With UPET, the elastic constant C44, bulk modulus and mean nearest-neighbour distance were computed at the PET-OMAD-S level for 17 crystals of four elements, which are collected in the following table.

```
crystal             C44 (GPa)  bulk modulus (GPa)  mean nearest-neighbour distance (Å)
LaTlAsCl (R3m)           6.63                  22                                2.959
MgHg4Te4Se (R3m)         8.77                  42                                2.761
ZnCd2TeS2 (P3m1)        16.61                  53                                2.510
Al3GaSb2As2 (R3m)       27.77                  56                                2.517
AlGa2SbAs2 (I-4m2)      43.90                  58                                2.500
Zn2Cd4TeS5 (P3m1)       15.62                  59                                2.446
Zn4TeSe2S (P3m1)        21.72                  60                                2.422
Si5Ge3PbC3 (P3m1)       45.28                 100                                2.073
CaMgSi2O6 (R-3)         48.87                 139                                1.853
ScGa2In3N6 (P3m1)       46.34                 143                                2.038
Hf5NbAl2C4 (P3m1)      114.98                 152                                2.344
MgCdGe2O6 (R3)          53.58                 164                                1.931
Ta4V6SiGe (P-3m1)       81.77                 189                                2.568
Rb2TaNbO6 (Fm-3m)       99.35                 189                                2.178
HfTi3CN3 (Pm-3m)       134.85                 251                                2.157
ZrHf2MoN4 (P3m1)       127.67                 256                                2.235
TaW5CN5 (P3m1)          39.23                 274                                2.121
```

The bulk modulus ranges from 22 GPa for LaTlAsCl to 274 GPa for TaW5CN5. The bulk modulus and the elastic constant C44 largely increase together: the higher the elastic constant C44, the higher the bulk modulus in most cases. An exception to this tendency is Hf5NbAl2C4: its elastic constant C44 is higher than that of TaW5CN5 (114.98 GPa against 39.23 GPa), yet its bulk modulus is lower (152 GPa against 274 GPa).